# Maximum atomic spin moment and mean nearest-neighbour distance of films that contain iron

Here are 10 films that contain iron. We calculated their maximum atomic spin moment and mean nearest-neighbour distance with PBEsol, using VASP.

| crystal | crystal structure | film | max. spin moment of an atom (μB) | mean nearest-neighbour distance (Å) |
|---|---|---|---|---|
| FeNi(110) | P4/mmm | 10.5 Å | 2.921 | 2.4458 |
| FePt2Ru(110) | – | 8 Å, Ru at the surface | 2.747 | 2.5881 |
| GdFe2Ge2(100) | I4/mmm | 8.0 Å | 6.717 | 2.4276 |
| Ga2Fe5B3(001) | – | 7 Å, Ga at the surface | 1.678 | 2.0267 |
| Fe2PdPt(100) | I4/mmm | 5.7 Å | 3.124 | 2.5955 |
| Fe2O3(0001) | R-3c | 6.6 Å | 3.445 | 1.8367 |
| FeNiPd(010) | Imm2 | 8.8 Å | 3.042 | 2.4843 |
| Fe3Co(110) | P4/mmm | 7.9 Å | 2.697 | 2.3869 |
| KMnFeAs2(110) | Cmme | 9.7 Å | 2.789 | 2.4998 |
| FeCo(100) | Cmmm | 6.9 Å | 2.933 | 2.3633 |

What about the maximum atomic spin moment and the mean nearest-neighbour distance? In this table I don't see a clear link between them.